## A look at volume per atom and band gap in crystals that contain oxygen

Here are 15 crystals that contain oxygen, each with its volume per atom and band gap. The numbers come from calculations with PBEsol, run in GPAW.

```json
[
  {"crystal": "MgZn2O3", "structure": "Immm", "volume per atom (Å³)": 9.60, "band gap (eV)": 1.7},
  {"crystal": "RuGeO4", "structure": "Cmmm", "volume per atom (Å³)": 10.01, "band gap (eV)": 0.0},
  {"crystal": "ZrTiO4", "structure": "P4/nbm", "volume per atom (Å³)": 10.37, "band gap (eV)": 3.0},
  {"crystal": "RuWO4", "structure": "Cmmm", "volume per atom (Å³)": 10.69, "band gap (eV)": 0.0},
  {"crystal": "TiNbO4", "structure": "Cmmm", "volume per atom (Å³)": 11.01, "band gap (eV)": 0.0},
  {"crystal": "SiCO4", "structure": "P321", "volume per atom (Å³)": 11.40, "band gap (eV)": 5.7},
  {"crystal": "KScZr2O6", "structure": "I-42m", "volume per atom (Å³)": 12.62, "band gap (eV)": 3.1},
  {"crystal": "Ca2WTeO8", "structure": "I-4", "volume per atom (Å³)": 12.83, "band gap (eV)": 2.9},
  {"crystal": "W2MoO9", "structure": "P-3m1", "volume per atom (Å³)": 13.67, "band gap (eV)": 0.3},
  {"crystal": "La2PtO4", "structure": "I4/mmm", "volume per atom (Å³)": 14.62, "band gap (eV)": 0.0},
  {"crystal": "Ba3SrBi2O9", "structure": "P-3m1", "volume per atom (Å³)": 16.48, "band gap (eV)": 0.3},
  {"crystal": "LaO", "structure": "rock salt", "volume per atom (Å³)": 16.57, "band gap (eV)": 0.0},
  {"crystal": "LuBi2BrO4", "structure": "P4/mmm", "volume per atom (Å³)": 16.68, "band gap (eV)": 1.2},
  {"crystal": "ZrSiO4", "structure": "P6_3mc", "volume per atom (Å³)": 23.38, "band gap (eV)": 5.0},
  {"crystal": "SnPb3O", "structure": "Pm-3m", "volume per atom (Å³)": 24.87, "band gap (eV)": 0.0}
]
```

Knowing the volume per atom of a crystal here says little about its band gap. Of all the crystals here, SnPb3O has the largest volume per atom, at 24.87 Å³. MgZn2O3 has the smallest, at 9.60 Å³.